Table of Fermi velocity and density of states near the Fermi level for crystals of two elements

All 7 crystals of two elements in the table were run through VASP 6.6.1 with TPSS to obtain their Fermi velocity and density of states near the Fermi level. The geometries used here come from an earlier relaxation with r2SCAN.

| crystal | mean Fermi velocity (×10⁵ m/s) | DOS within 0.2 eV of the Fermi level (states/eV per atom) |
|---|---|---|
| In3Ag (Cmmm) | 11.352 | 0.4 |
| PtB (Cmcm) | 5.662 | 0.4 |
| AgMo (Cmme) | 5.616 | 0.6 |
| NbN (NiAs type) | 4.395 | 0.2 |
| CrN (WC type) | 3.293 | 0.7 |
| FeB (Cmcm) | 3.266 | 0.7 |
| ZrZn (CsCl type) | 3.263 | 0.3 |

The Fermi velocity of FeB is 3.266 ×10⁵ m/s, close to the 3.263 ×10⁵ m/s of ZrZn, yet the density of states near the Fermi level is 0.7 states/eV per atom for one and 0.3 states/eV per atom for the other. No clear relation between Fermi velocity and density of states near the Fermi level shows up in this table.